Table of effective electron mass, effective hole mass and band gap for crystals that contain selenium

The table below lists the effective electron mass, effective hole mass and band gap of 9 crystals that contain selenium, calculated with PBEsol in CP2K. Structural relaxation was done separately with PBE, and the relaxed structures were used as input. The column with the mean atomic mass is derived from the formula, not from the calculated results.

```
crystal      structure  electron mass (mₑ)  hole mass (mₑ)  mean atomic mass (u)  band gap (eV)
ZnCd3Te2Se2       Cmm2                0.04            0.10                101.97          0.325
Cd6Te5Se          P31m                0.04            0.12                115.95          0.382
Zn8Te3Se3S2         Pm                0.08            0.20                 75.43          0.299
MgMn2Se3          Cmcm                0.70            0.30                 61.85          0.723
Zn4CdSeS4          R3m                0.11            0.35                 58.11          0.490
YTlSeO            Pmm2                0.43            0.50                 97.06          0.390
Li2GeSe3            Cc                0.33            0.53                 53.90          1.485
Li2GeSeS2           Cc                0.46            1.29                 38.27          1.807
CsCrP2Se7           C2                0.33            3.74                 72.70          0.726
```

On the whole, effective electron mass increases along with band gap: where the band gap is larger, the effective electron mass is usually larger too. A counterexample is given by Li2GeSe3 and MgMn2Se3. Although Li2GeSe3 has the larger band gap (1.485 eV against 0.723 eV), a smaller effective electron mass is obtained for it (0.33 mₑ against 0.70 mₑ). The 3 crystals that contain tellurium have a mean effective electron mass of 0.05 mₑ. For the remaining crystals it is 0.39 mₑ.